Values of defect formation energy, maximum shift of a host atom and outward shift of the neighbours for 11 point defects in crystals that contain selenium. They were calculated in MACE 0.3.16 with MACE-MPA-0.

```
crystal      crystal structure                                                    defect  defect formation energy (eV)  max. shift of a host atom (Å)  mean outward shift of neighbours (Å)
MnNi6Se8                 Fm-3m                Se vacancy (5-fold site), cell of 29 atoms                          1.58                          0.679                                  0.29
Sn4Se7S                      –         Se vacancy (site 7 of 7), sheet, cell of 35 atoms                          1.04                          0.303                                  0.26
Sc2SeC                     R3m                               C vacancy, cell of 27 atoms                         -0.35                          0.320                                  0.26
Zn4Te2SeS                P-42m                              Se vacancy, cell of 31 atoms                          3.09                          0.798                                  0.07
BiSb3Te2Se4                  –  Bi-on-Se antisite (site 2 of 4), sheet, cell of 20 atoms                          0.68                          0.135                                 -0.04
NaLuSeS                 I4_1md                        S-on-Se antisite, cell of 32 atoms                         -0.34                          0.057                                 -0.05
Cu3Se2                 P-42_1m                Cu vacancy (7-fold site), cell of 29 atoms                          0.46                          0.086                                 -0.06
Zn2SeS                     R3m                        S-on-Se antisite, cell of 28 atoms                         -0.20                          0.094                                 -0.09
SnPbSe2                 P4/mmm                       Se-on-Pb antisite, cell of 32 atoms                          2.39                          0.297                                 -0.17
Zn2CdSeS2                 P3m1       S vacancy (next to 1 Cd and 3 Zn), cell of 23 atoms                          3.23                          1.153                                 -0.22
In2CdSe4                 P-42m                              In vacancy, cell of 27 atoms                          2.70                          1.094                                 -0.76
```

A higher defect formation energy mostly goes with a larger maximum shift of a host atom in this table. The Bi-on-Se antisite in BiSb3Te2Se4 goes against this: its defect formation energy is higher than that of the C vacancy in Sc2SeC (0.68 eV against -0.35 eV), yet its maximum shift of a host atom is smaller (0.135 Å against 0.320 Å).